# Results for point defects in crystals that contain iron: maximum atomic spin moment and density of states near the Fermi level

The table below lists the maximum atomic spin moment and density of states near the Fermi level of 7 point defects in crystals that contain iron. All values were calculated with vdW-DF-cx in SIESTA 5.4.2. The crystal structures used here were relaxed beforehand with PBEsol.

| crystal | crystal structure | defect | max. spin moment of an atom (μB) | DOS within 0.4 eV of the Fermi level (states/eV per atom) |
|---|---|---|---|---|
| Li3FeN2 | Ibam | Fe vacancy, cell of 23 atoms | 1.40 | 0.339 |
| TiFeO3 | R-3 | Ru-doped, cell of 40 atoms | 3.55 | 0.347 |
| LaFe2BiO6 | R3 | 12.5% Ti | 3.58 | 0.378 |
| MnFe2Ni6Pt3 | Pmm2 | 8.33% Li | 3.45 | 0.837 |
| Fe3Pd3Pt2 | P-4m2 | 25% Zn | 2.94 | 0.859 |
| Fe2Ni3Pt3 | P4mm | 8.33% Au | 3.09 | 0.960 |
| MnFe3 | P4/mmm | Fe vacancy (next to 8 Fe), cell of 31 atoms | 2.03 | 1.315 |

At 3.58 μB, the maximum atomic spin moment of LaFe2BiO6 with 12.5% Ti is the largest in this set, while the Fe vacancy in Li3FeN2 has the smallest maximum atomic spin moment, 1.40 μB. For these crystals, the density of states near the Fermi level does not follow the maximum atomic spin moment in any clear way.